## Results for crystals of space group Fm-3m that contain germanium: band gaps

The following table lists 6 crystals of space group Fm-3m that contain germanium together with their band gaps, values that were obtained from PBE calculations carried out in FLEUR. Structural relaxation had been performed earlier with PBEsol, and the resulting crystal structures were used as they were. The mean atomic mass requires no calculation, since it is fixed by the chemical formula alone.

| crystal | band gap (eV) | mean atomic mass (u) |
|---|---|---|
| Cs2GeCl6 | 2.221 | 61.24 |
| Sr2TiGeO6 | 2.835 | 39.17 |
| Sr2ZrGeO6 | 4.358 | 43.51 |
| Li3Ge | 0.000 | 23.36 |
| Ge3Sn | 0.000 | 84.15 |
| Sr2HfGeO6 | 4.684 | 52.24 |

Each step down the group in the series Sr2TiGeO6 2.835 eV, Sr2ZrGeO6 4.358 eV, Sr2HfGeO6 4.684 eV brings an increase in the band gap. For the crystals considered here, knowing the mean atomic mass says little about the band gap, as no consistent relation between them can be seen. Taken as a group, the 3 crystals that contain oxygen show a mean band gap of 3.959 eV, compared with 0.740 eV for the others.